The table lists density and Young's modulus for 20 crystals of space group P1. All values were calculated with GFN1-xTB in tblite 0.8.0.

```
crystal         density (g/cm³)  Young's modulus (GPa)
AlGa3In2AsP5              4.138                   85.4
AlGa3In2As3P3             4.618                   76.3
Al3Ga2InAs3P3             3.988                   70.6
ZrSi4GeN8                 4.116                  118.4
Al5InAs2P4                3.264                   78.8
Si3Ge5SnPb                5.052                   81.7
AlGa4InAs3P3              4.421                   81.5
AlGa6InAs4P4              4.417                   83.1
AlGaInAs3                 5.164                   54.5
Si4Ge6SnPb                4.813                   83.7
TaW2MoS8                  7.454                   86.2
Al3Ga3AsP5                3.272                   90.3
Si8GeSnC10                3.863                  311.1
HfSi4PbN8                 5.989                  132.8
ScAl6Ga3In2P12            3.172                   79.1
In5AsP3N                  5.105                   61.2
Si10GeSnC8                3.522                  223.7
Al3Ga3As4P2               4.029                   82.7
Al2Ga3InP6                3.463                   91.9
Sc2Al6Ga3InP12            3.017                   72.9
```

In this set, the density does not follow the Young's modulus in any clear way.